**Surface energy and work function for a set of films with (001) faces that contain ruthenium**

Calculations with PBE in VASP 6.6.1 were carried out for 9 films with (001) faces that contain ruthenium, and the resulting surface energy and work function are collected in the table.

```
crystal         crystal structure    film  surface energy (J/m²)  work function (eV)
RuP4(001)                     P-1   4.7 Å                    1.3                4.82
In3Ru(001)               P4_2/mnm   3.7 Å                    1.1                4.01
Al3Ru2(001)                I4/mmm  14.3 Å                    1.3                3.31
RuSi(001)                   P2_13   9.5 Å                    2.1                4.60
Ru2Sb2TeS(001)               P2_1   6.0 Å                    1.4                4.03
Ru(001)                       fcc  21.0 Å                    2.9                4.85
RhRu3(001)                   Cmcm   4.3 Å                    2.4                5.02
CoRu(001)                    P2/m  19.1 Å                    2.3                4.97
Ni2RuSi6(001)                Immm  11.7 Å                    1.6                4.92
```

On the whole, work function increases along with surface energy: where the surface energy is higher, the work function is usually larger too. Exceptions exist, such as Ru(001) compared with CoRu(001). The surface energy of Ru(001) (2.9 J/m²) is higher than that of CoRu(001) (2.3 J/m²), but its work function (4.85 eV) is smaller than 4.97 eV. The largest work function in the table is found for RhRu3(001) (5.02 eV), and the smallest work function for Al3Ru2(001) (3.31 eV).